For 8 films that contain titanium the mean nearest-neighbour distance and surface energy were computed with PET-OMat-S, using UPET 0.3.1, and the results are listed below.

```
crystal	crystal structure	film	mean nearest-neighbour distance (Å)	surface energy (J/m²)
HfTiNbN3(010)	Imm2	6.5 Å	2.145	1.092
HfTiVN3(010)	Imm2	8.7 Å	2.085	1.123
Ti4CN3(110)	P4/mmm	6.3 Å	2.080	1.210
TiAs(11-20)	P6_3/mmc	7.3 Å	2.496	1.264
Ti2ZnPd(110)	P4mm	4.5 Å	2.599	1.465
TiSiGe(001)	P2/c	6.1 Å	2.514	1.528
TiVSi2(100)	Immm	6.8 Å	2.522	1.709
Ti2Ag(001)	I4/mmm	6.0 Å	2.859	2.512
```

If you compare surface energies and mean nearest-neighbour distances, the crystals with the higher surface energies mostly also have the larger mean nearest-neighbour distances. Ti4CN3(110) and HfTiNbN3(010) are a case where the trend breaks. Although Ti4CN3(110) has the higher surface energy, at 1.210 J/m² versus 1.092 J/m², its mean nearest-neighbour distance is smaller, at 2.080 Å versus 2.145 Å.